Below are 8 crystals that contain bismuth. The columns give their minimum direct gap and effective electron mass. These values come from LDA calculations in SIESTA 5.4.2. The geometry of each crystal was first relaxed with PBE.

\begin{tabular}{lrrr}
\hline
crystal & structure & minimum direct gap (eV) & electron mass (mₑ) \\
\hline
TaPb2BiO6 & Fm-3m & 1.084 & 0.32 \\
Li2NbBiO6 & R-3 & 1.404 & 0.81 \\
Bi3AsO7 & P-1 & 2.062 & 0.91 \\
KZr2BiO6 & C2/m & 3.062 & 1.23 \\
TaSn2BiO6 & Fm-3m & 0.845 & 0.30 \\
KSn2BiO6 & Amm2 & 1.337 & 0.30 \\
Bi2Sb2Te5Se & Cm & 0.402 & 0.12 \\
LiBiO3 & R-3c & 0.427 & 0.43 \\
\hline
\end{tabular}

Crystals with a larger effective electron mass mostly have a larger minimum direct gap as well. This is a tendency, not a strict rule. An exception: LiBiO3 has an effective electron mass of 0.43 mₑ, above the 0.30 mₑ of KSn2BiO6. Its minimum direct gap, 0.427 eV, is smaller than the 1.337 eV of KSn2BiO6. The largest effective electron mass belongs to KZr2BiO6, with 1.23 mₑ. The smallest belongs to Bi2Sb2Te5Se, with 0.12 mₑ.